Here are the calculated density, mean nearest-neighbour distance and density of states near the Fermi level of 7 crystals of two elements. Method: r2SCAN+SOC, run in VASP. The column with mean atomic mass needs no calculation. The formula fixes it.

| crystal | structure | density (g/cm³) | mean nearest-neighbour distance (Å) | mean atomic mass (u) | DOS within 0.2 eV of the Fermi level (states/eV per atom) |
|---|---|---|---|---|---|
| YPb3 | Cu3Au type | 10.269 | 3.438 | 177.6 | 0.540 |
| MgSc | CsCl type | 2.469 | 3.116 | 34.6 | 1.060 |
| ScAg | CsCl type | 6.362 | 2.959 | 76.4 | 0.708 |
| ScRu | CsCl type | 7.387 | 2.773 | 73.0 | 0.847 |
| GePb | zinc blende | 7.210 | 2.756 | 139.9 | 0.125 |
| AlRu | CsCl type | 7.999 | 2.585 | 64.0 | 0.749 |
| Ni3Sn4 | C2/m | 8.728 | 2.580 | 93.0 | 0.388 |

The density of states near the Fermi level is highest for MgSc, with 1.060 states/eV per atom, and lowest for GePb, with 0.125 states/eV per atom. Where the mean atomic mass is higher, the density of states near the Fermi level is usually lower. The trend fails for YPb3 and GePb. YPb3 has the higher mean atomic mass of the two, 177.6 u against 139.9 u. Still, its density of states near the Fermi level is higher, at 0.540 states/eV per atom against 0.125 states/eV per atom. The 3 crystals that contain scandium have a mean density of states near the Fermi level of 0.872 states/eV per atom. For the others, the mean is 0.451 states/eV per atom.